**Crystals of space group P-62m, calculated volume per atom and formation energy**

We calculated the volume per atom and formation energy of 10 crystals of space group P-62m with PBE+D3(BJ), using Quantum ESPRESSO. The results are collected in the table. We did not compute the mean atomic mass. It was obtained from the chemical formula.

\begin{tabular}{lrrr}
\hline
crystal & volume per atom (Å³) & mean atomic mass (u) & formation energy (eV/atom) \\
\hline
Au4C2N3F3 & 15.768 & 75.9 & 0.546 \\
AlB5Sb6 & 22.867 & 67.6 & 0.877 \\
AlB5As6 & 18.652 & 44.2 & 0.489 \\
Ba2H3NO6 & 13.387 & 32.3 & -1.625 \\
Cu4C2N3F3 & 13.005 & 31.4 & 0.357 \\
Al3B3SbP2N3 & 14.585 & 28.3 & -0.244 \\
Sr2H3NO6 & 11.268 & 24.0 & -1.656 \\
AlB5P6 & 16.367 & 22.2 & 0.120 \\
AlB5N6 & 9.531 & 13.8 & -1.090 \\
Li4C2N3F3 & 9.999 & 12.6 & -0.436 \\
\hline
\end{tabular}

AlB5Sb6 came out with the largest volume per atom, 22.867 Å³, while AlB5N6 had the smallest volume per atom, 9.531 Å³. On the whole, the volume per atom tended to be larger where the formation energy was higher.

Cu4C2N3F3 and Al3B3SbP2N3 went against the tendency. The formation energy was higher for Cu4C2N3F3 (0.357 eV/atom) than for Al3B3SbP2N3 (-0.244 eV/atom), while the volume per atom of Cu4C2N3F3 (13.005 Å³) was smaller than that of Al3B3SbP2N3 (14.585 Å³). We split the table into the 7 crystals that contain nitrogen and the rest. Their mean volumes per atom were 12.506 Å³ and 19.295 Å³. Some of these crystals exist only on paper, and calculations of this kind do not tell whether they can be made.